## On the electron affinity, surface energy and minimum direct gap of films that contain scandium

The following table holds calculated electron affinity, surface energy and minimum direct gap for 6 films that contain scandium. The calculations used LDA and were run in the unnamed plane-wave code.

| crystal | crystal structure | film | electron affinity (eV) | surface energy (J/m²) | minimum direct gap (eV) |
|---|---|---|---|---|---|
| Y2ScInN4(11-20) | R-3m | 6.7 Å | 2.800 | 2.22 | 1.04 |
| YSc2In2N5(010) | Imm2 | 6.9 Å | 3.375 | 1.15 | 0.84 |
| ScInO3(0001) | R-3 | 4.7 Å | 3.505 | 1.49 | 2.17 |
| Sc2SeS2(100) | I-4m2 | 7.5 Å | 5.426 | 0.58 | 0.42 |
| La2YScO6(010) | Cm | 5.6 Å | 1.580 | 1.29 | 2.59 |
| ScInCdO4(11-20) | R3m | 3.4 Å | 4.282 | 1.05 | 2.04 |

Crystals with a larger electron affinity tend to have a lower surface energy, though not without exception. Y2ScInN4(11-20) and La2YScO6(010) go against this tendency: Y2ScInN4(11-20) has the larger electron affinity of the two (2.800 eV against 1.580 eV), yet its surface energy, 2.22 J/m², is higher than that of La2YScO6(010), 1.29 J/m². Of the crystals in the table, Sc2SeS2(100) has the largest electron affinity, 5.426 eV, and La2YScO6(010) the smallest electron affinity, 1.580 eV.